## Formation energies of crystals that contain zirconium

The values in the following table, the formation energies of 9 crystals that contain zirconium, were obtained from PBEsol calculations in CP2K 2026.2. Only the mean atomic mass is not a calculated result. It is obtained from the formula.

| crystal | mean atomic mass (u) | formation energy (eV/atom) |
|---|---|---|
| ZrSiO4 (I-4m2) | 30.6 | -2.90 |
| Sr2ZrTiO6 (Fm-3m) | 41.0 | -3.31 |
| ZrO2 (Pbca) | 41.1 | -3.53 |
| ZrAl2PbO6 (P4/mmm) | 44.8 | -2.62 |
| ZrHfTi4N6 (C2/m) | 45.4 | -2.00 |
| ZrHfTi2Si8 (C222) | 49.2 | -0.63 |
| ZrSiSnC (P3m1) | 62.5 | 0.64 |
| Zr4Ni7Ge6 (Im-3m) | 71.3 | -0.65 |
| Zr3HfSe8 (Amm2) | 90.3 | -1.08 |

Crystals with a higher formation energy tend to have a higher mean atomic mass as well. One exception is ZrSiO4, which has a higher formation energy than ZrO2 (-2.90 eV/atom against -3.53 eV/atom) but a lower mean atomic mass (30.6 u against 41.1 u).

It should be kept in mind that such calculations do not establish that all of these crystals can be prepared, since some of them exist only on paper.